# Computed band gaps for crystals of space group C222

For this table we took 9 crystals of space group C222 and ran PBEsol calculations in GPAW with local orbitals to get their band gaps. Unlike the other columns, the mean atomic mass needed no calculation, since the formula fixed it.

\begin{tabular}{lrr}
\hline
crystal & mean atomic mass (u) & band gap (eV) \\
\hline
ZrHf2O6 & 60.5 & 4.619 \\
Si2GeO6 & 25.0 & 4.412 \\
ZrGe2O6 & 36.9 & 3.947 \\
Hf2SnO6 & 63.5 & 3.679 \\
Ge2SnO6 & 40.0 & 2.433 \\
Al3AsP2 & 36.3 & 1.237 \\
Al2Ga3InAs6 & 69.0 & 0.687 \\
AlGa3In2As6 & 76.3 & 0.285 \\
Sc2NbVAl4Sb4 & 69.1 & 0.000 \\
\hline
\end{tabular}

Of all the crystals, ZrHf2O6 had the largest band gap, 4.619 eV, and Sc2NbVAl4Sb4 had the smallest band gap, 0.000 eV. We saw mean atomic mass run against band gap in the main, so that a larger band gap usually went with a lower mean atomic mass. Take ZrHf2O6 and Al3AsP2. ZrHf2O6 had a larger band gap (4.619 eV vs. 1.237 eV) but a higher mean atomic mass (60.5 u vs. 36.3 u), which went against the trend. When we split the table, the 5 crystals that contain oxygen averaged a band gap of 3.818 eV and the rest one of 0.552 eV. We kept in mind that PBEsol usually gives band gaps smaller than those measured.